Results for crystals that contain lanthanum: formation energy, density of states near the Fermi level and band gap

I have now computed formation energy, density of states near the Fermi level and band gap for 9 crystals that contain lanthanum with PBE, running VASP, and the results are collected in the following table. Unlike the other columns, the mean atomic mass needs no calculation beyond the formula. Calculations of this kind do not show whether all of these crystals can be made, and some of them exist only on paper.

| crystal | mean atomic mass (u) | formation energy (eV/atom) | DOS within 0.2 eV of the Fermi level (states/eV per atom) | band gap (eV) |
|---|---|---|---|---|
| La3InB (Pm-3m) | 108.47 | -0.18 | 1.02 | 0.00 |
| LaScTe (P4/nmm) | 103.82 | -0.96 | 0.91 | 0.00 |
| La2AlCu (P4/mmm) | 92.09 | -0.25 | 0.87 | 0.00 |
| La3InC (Pm-3m) | 108.71 | -0.36 | 0.72 | 0.00 |
| LaFeSO2 (P4/mmm) | 51.76 | -1.71 | 0.58 | 0.00 |
| KLaWO4 (I4mm) | 60.83 | -2.32 | 0.41 | 0.00 |
| LaAl2Ge2 (P-3m1) | 67.63 | -0.48 | 0.37 | 0.00 |
| LaCrPO (P4/nmm) | 59.47 | -1.90 | 0.32 | 0.00 |
| LiLaSnP2 (Pmmm) | 65.30 | -0.76 | 0.30 | 0.00 |

The formation energy ranges from -2.32 eV/atom for KLaWO4 to -0.18 eV/atom for La3InB. As far as I can see, the mean atomic mass tends to follow the formation energy: where the formation energy is higher, the mean atomic mass is usually higher too. The trend fails for LaFeSO2 and KLaWO4. LaFeSO2 leads in formation energy, -1.71 eV/atom to -2.32 eV/atom, and yet its mean atomic mass of 51.76 u is lower than the 60.83 u of KLaWO4. Averaged over the 3 crystals that contain oxygen, the formation energy is -1.98 eV/atom. For the rest it is -0.50 eV/atom.